Calculated density and minimum direct gap for crystals of space group P2_1/c

Below are 10 crystals of space group P2_1/c. For each, the density and minimum direct gap are given. The values come from r2SCAN calculations in GPAW.

| crystal | density (g/cm³) | minimum direct gap (eV) |
|---|---|---|
| HgP2 | 6.2 | 0.42 |
| RuAs4 | 7.1 | 0.52 |
| RuP4 | 4.8 | 1.02 |
| IrAs2 | 10.8 | 1.22 |
| MnHO2 | 4.3 | 1.52 |
| IrP2 | 9.2 | 1.67 |
| TlBS3 | 4.7 | 2.14 |
| ScOF | 3.9 | 5.19 |
| Na3YCl6 | 2.5 | 5.80 |
| LiBO2 | 2.2 | 6.25 |

There is a negative tendency. Where the minimum direct gap is larger, the density is mostly lower. Not every pair fits. For IrAs2 the minimum direct gap is 1.22 eV and the density is 10.8 g/cm³. For HgP2 they are 0.42 eV and 6.2 g/cm³. The density of IrAs2 is higher, although its minimum direct gap is larger. The minimum direct gap is largest for LiBO2, 6.25 eV, and smallest for HgP2, 0.42 eV.